This table collects PET-MAD-S 1.6 results for the defect formation energy and maximum shift of a host atom of 9 point defects in crystals that contain yttrium. I performed the calculations with UPET 0.3.1.

```
crystal,crystal structure,defect,defect formation energy (eV),max. shift of a host atom (Å)
Lu2YN3,Immm,"Y-on-Lu antisite, cell of 30 atoms",0.3,0.034
YSb,rock salt,"Y vacancy, cell of 31 atoms",4.4,0.040
YSi2,P6/mmm,"Y vacancy, cell of 23 atoms",3.2,0.043
YIr2Si2,I4/mmm,"Si-on-Ir antisite, cell of 25 atoms",2.6,0.057
KYPt2P2,Pmm2,"K vacancy, cell of 23 atoms",1.7,0.134
LaY2ScO6,R3,"Y-on-La antisite, cell of 40 atoms",-0.2,0.159
LaY3Al8,P-4m2,"Y vacancy (next to 12 Al and 4 Y), cell of 23 atoms",2.5,0.171
Y3Au4,R-3,"N interstitial, cell of 29 atoms",-0.5,0.321
YInN2,P4/mmm,"In interstitial, cell of 33 atoms",6.4,0.727
```

The maximum shift of a host atom ranges from 0.034 Å for the Y-on-Lu antisite in Lu2YN3 to 0.727 Å for the In interstitial in YInN2. No consistent trend links the maximum shift of a host atom to the defect formation energy among these crystals. Here the defects carry no charge, and atoms removed or added are exchanged with the pure elements.